Calculated maximum zone-centre phonon frequency without LO shift, lattice parameter a, minimum optical phonon frequency and density for crystals of space group P4/nmm that contain chlorine

What follows is a table of 10 crystals of space group P4/nmm that contain chlorine with their maximum zone-centre phonon frequency without LO shift, lattice parameter a, minimum optical phonon frequency and density. None of the values is measured. All were calculated at the PET-OMat-S level using UPET.

```
crystal  max. phonon at Γ, no LO shift (cm⁻¹)  a (Å)  min. optical phonon at Γ (cm⁻¹)  density (g/cm³)
CaClF                                     328   3.92                            123.6              3.0
SnClF                                     275   4.03                            −71.5              4.7
PbClF                                     282   4.13                             36.5              6.9
SrClF                                     296   4.17                             99.3              3.8
BaClF                                     270   4.45                             77.0              4.4
LaTeCl                                    226   4.55                             56.8              5.8
HfBrCl                                    242   4.58                             96.0              7.2
CrBrCl                                    194   4.59                           −156.9              4.1
TiBrCl                                    221   4.59                             34.2              4.0
ZrBrCl                                    224   4.67                            102.7              4.8
```

There is an inverse tendency here: a larger lattice parameter a usually comes with a lower maximum zone-centre phonon frequency without LO shift. The tendency does not always hold. For SrClF the lattice parameter a is 4.17 Å, for SnClF it is 4.03 Å. The maximum zone-centre phonon frequency without LO shift of SrClF is 296 cm⁻¹, which is higher than the 275 cm⁻¹ of SnClF. Among the crystals, 5 contain fluorine. Their mean lattice parameter a is 4.14 Å, whereas that of the others is 4.60 Å. Consider the series CaClF 3.92 Å, SrClF 4.17 Å, BaClF 4.45 Å. Only one element changes, moving down its group, and each step brings a larger value of the lattice parameter a. No crystal in the table exceeds ZrBrCl in lattice parameter a, which reaches 4.67 Å there, and none falls below CaClF, at 3.92 Å.

One point about the table: negative values are the usual way of writing imaginary frequencies, and their presence means the structure is not stable in this form.